For 7 crystals of space group P2/m, the table gives the maximum atomic spin moments. These are calculated values, obtained with RPBE in SIESTA 5.4.2. The crystal structures were relaxed beforehand with PBE, a different method from the one used for the values here. The mean atomic mass column is derived from the formula and is not a computed property.

| crystal | max. spin moment of an atom (μB) | mean atomic mass (u) |
|---|---|---|
| FeNi2Pt | 3.0 | 92 |
| Mg5CuO6 | 0.6 | 23 |
| Fe2NiPt | 2.9 | 91 |
| Fe2Ni4CuPt | 2.9 | 76 |
| FeMo3N4 | 2.8 | 50 |
| FeNi2Cu | 2.9 | 59 |
| Li4CoCuO4 | 1.0 | 21 |

There is a general tendency for a larger maximum atomic spin moment to go with a higher mean atomic mass. Do not expect it to hold for every pair. The trend does not hold for Li4CoCuO4 compared with Mg5CuO6. Although Li4CoCuO4 has the larger maximum atomic spin moment, 1.0 μB against 0.6 μB, its mean atomic mass of 21 u is lower than the 23 u of Mg5CuO6.

The maximum atomic spin moment spans a range from 0.6 μB for Mg5CuO6 up to 3.0 μB for FeNi2Pt, which mark the smallest and largest values in the set. If you separate out the 4 crystals that contain nickel, their mean maximum atomic spin moment comes to 2.9 μB. The remaining crystals have a mean of 1.5 μB.